Table of electron affinity, ionisation energy and surface energy for films that contain fluorine

Table 1 lists the electron affinity, ionisation energy and surface energy of 8 films that contain fluorine. I calculated all values with PBEsol in VASP.

```
crystal         crystal structure    film  electron affinity (eV)  ionisation energy (eV)  surface energy (J/m²)
SrCdF4(11-20)                R-3m   7.9 Å                   2.644                   6.674                  0.491
RhF3(11-20)                  R-3c  12.2 Å                   6.861                   6.923                  1.224
K2MnF4(001)                I4/mmm  19.7 Å                   1.030                   2.063                  0.226
LiAlF4(110)                 P-43m   5.9 Å                   3.007                   9.869                  0.279
Li2CrF6(100)             P4_2/mnm   4.6 Å                   7.545                   7.597                  0.838
MgZnNF(11-20)               P-6m2   5.3 Å                   3.226                   4.591                  0.717
MnF2(001)                  rutile   8.3 Å                   2.901                   4.214                  0.611
Li2HfF6(10-10)              P-31m   8.6 Å                   1.133                   8.802                  0.281
```

- Of the crystals in the table, RhF3(11-20) has the highest surface energy, 1.224 J/m², and K2MnF4(001) has the lowest, 0.226 J/m².
- On the whole, the surface energy rises with the electron affinity: where the electron affinity is larger, the surface energy is mostly higher too.
- I find a departure from this tendency in LiAlF4(110) and SrCdF4(11-20). The electron affinity is 3.007 eV for LiAlF4(110) and 2.644 eV for SrCdF4(11-20), so it is larger for LiAlF4(110), yet the surface energy of LiAlF4(110), 0.279 J/m², is lower than the 0.491 J/m² of SrCdF4(11-20).